Maximum atomic spin moment and gap between filled and empty levels of point defects in crystals that contain oxygen

We worked through 6 point defects in crystals that contain oxygen in SIESTA 5.4.2, computing the maximum atomic spin moment and gap between filled and empty levels of each with vdW-DF2, and the results went into the table below. Before any of this, the crystal structures had been relaxed with PBE.

```
crystal,crystal structure,defect,max. spin moment of an atom (μB),gap between filled and empty levels (eV)
Y2SiGeO7,Cm,"Cl-doped, cell of 33 atoms",0.38,0.523
HfTiO4,Cm,12.5% N,0.72,0.510
LaYNb2O8,C2,"H-doped, cell of 24 atoms",0.64,0.352
V2ZnO6,C2,"H interstitial, cell of 37 atoms",0.91,0.340
BiFeO3,R3c,"Cd-doped, cell of 30 atoms",3.83,0.000
MgNiO2,C2/m,"Ni vacancy (site 2 of 2), cell of 23 atoms",1.54,0.000
```

Crystals whose gap between filled and empty levels was larger usually had a maximum atomic spin moment that was smaller, with some exceptions. An exception we marked was HfTiO4 with 12.5% N. Its gap between filled and empty levels of 0.510 eV was larger than the 0.352 eV of H-doped LaYNb2O8, but its maximum atomic spin moment of 0.72 μB came out larger than the 0.64 μB of H-doped LaYNb2O8.